The table below lists the Poisson's ratio and elastic constant C33 of 16 crystals that contain sulfur, all calculated with PBE in VASP 6.6.1.

```
crystal             Poisson's ratio  C33 (GPa)
GeSnS2 (R3m)                  0.259       34.7
NaAgS (I4/mmm)                0.393       47.0
Sc3CuSe2S3 (P-62m)            0.462       55.3
KBiS2 (R-3m)                  0.251       60.6
Mg2SeS (P-4m2)                0.341       63.1
CdZnS2 (I-42d)                0.326       77.3
LaHS (P4/nmm)                 0.270       79.5
Mg3HgS4 (P3m1)                0.350       81.9
LiBS2 (I-42d)                 0.265       85.0
CdS (wurtzite)                0.356       86.9
ZnCd2HgS4 (P3m1)              0.349      100.6
Ga2CS (R3m)                   0.229      101.2
MgZn2Hg3S6 (P3m1)             0.345      102.5
Zn4TeSeS2 (P3m1)              0.296      114.1
ZnBeS2 (P-4m2)                0.261      126.9
BeCdSeS (P3m1)                0.324      149.2
```

No crystal here exceeds Sc3CuSe2S3 in Poisson's ratio, which reaches 0.462, and none falls below Ga2CS, at 0.229. In this table, the elastic constant C33 and the Poisson's ratio show no clear relation to each other.